PBEsol calculations in the unnamed code supplied the phonon-limited resistivity at 300 K, longitudinal speed of sound, bulk modulus and Young's modulus of the 7 crystals of space group Pmm2 that contain carbon in the following table.

| crystal | resistivity from phonons at 300 K (μΩ cm) | longitudinal speed of sound (km/s) | bulk modulus (GPa) | Young's modulus (GPa) |
|---|---|---|---|---|
| Mo2SiC | 29 | 7.04 | 251.4 | 254 |
| VWSiC | 84 | 6.34 | 238.6 | 266 |
| Ta2WMoC4 | 57 | 6.76 | 345.9 | 498 |
| VWC2 | 28 | 7.46 | 345.8 | 510 |
| VW2MoC4 | 22 | 7.61 | 367.5 | 578 |
| TaW2MoC4 | 19 | 7.09 | 372.0 | 589 |
| RuW2MoC4 | 24 | 7.58 | 389.4 | 623 |

No crystal in the table exceeds VWSiC in phonon-limited resistivity at 300 K (84 μΩ cm), and none falls below TaW2MoC4 (19 μΩ cm). The phonon-limited resistivity at 300 K and the Young's modulus broadly run against each other: crystals whose phonon-limited resistivity at 300 K is higher mostly have a lower Young's modulus. A departure from this is found for VWSiC and Mo2SiC. Although the phonon-limited resistivity at 300 K of VWSiC is higher (84 μΩ cm versus 29 μΩ cm), its Young's modulus is higher (266 GPa versus 254 GPa).

It should be borne in mind that these calculations say nothing about whether every crystal listed can be synthesised. Some are known only on paper.